## Elastic constant C11, lattice parameter a, minimum optical phonon frequency and elastic constant C12 of crystals with the fluorite structure

Using VASP and PBE, the elastic constant C11, lattice parameter a, minimum optical phonon frequency and elastic constant C12 were calculated for 15 crystals with the fluorite structure. The results are tabulated below.

| crystal | C11 (GPa) | a (Å) | min. optical phonon at Γ (cm⁻¹) | C12 (GPa) |
|---|---|---|---|---|
| SnO2 | 468 | 5.1483 | 292.5 | 45.62 |
| MgF2 | 271 | 4.9846 | 234.3 | 24.83 |
| ZrS2 | 211 | 6.2621 | 137.2 | 50.59 |
| NiPt2 | 186 | 5.7633 | 119.7 | 179.00 |
| NiSi2 | 179 | 5.4434 | 297.2 | 126.17 |
| ZrSe2 | 152 | 6.5994 | 114.1 | 50.24 |
| HgF2 | 135 | 5.6512 | 171.6 | 62.90 |
| PtSn2 | 131 | 6.5528 | 121.1 | 70.63 |
| CoCu2 | 107 | 5.5341 | 165.3 | 104.19 |
| ErH2 | 106 | 5.2296 | 858.5 | 41.87 |
| SiGe2 | 60 | 6.2177 | 130.6 | 57.13 |
| BaCl2 | 51 | 7.4105 | 116.6 | 18.28 |
| BaBr2 | 44 | 7.7617 | 85.9 | 14.42 |
| LiGa2 | 42 | 5.9881 | 105.7 | 31.50 |
| BaI2 | 37 | 8.3411 | 70.5 | 10.36 |

The minimum optical phonon frequencies and lattice parameters a broadly run against each other: where the minimum optical phonon frequency is higher, the lattice parameter a is mostly smaller. A case that does not fit is the comparison of ZrS2 (minimum optical phonon frequency 137.2 cm⁻¹, lattice parameter a 6.2621 Å) with NiPt2 (minimum optical phonon frequency 119.7 cm⁻¹, lattice parameter a 5.7633 Å), where the higher minimum optical phonon frequency is accompanied by a larger lattice parameter a. A second departure is seen for PtSn2 relative to LiGa2: the minimum optical phonon frequency of PtSn2 is higher, 121.1 cm⁻¹ versus 105.7 cm⁻¹, whereas its lattice parameter a is larger, 6.5528 Å versus 5.9881 Å. The 3 crystals that contain barium have a mean lattice parameter a of 7.8378 Å, compared with 5.7812 Å for the others.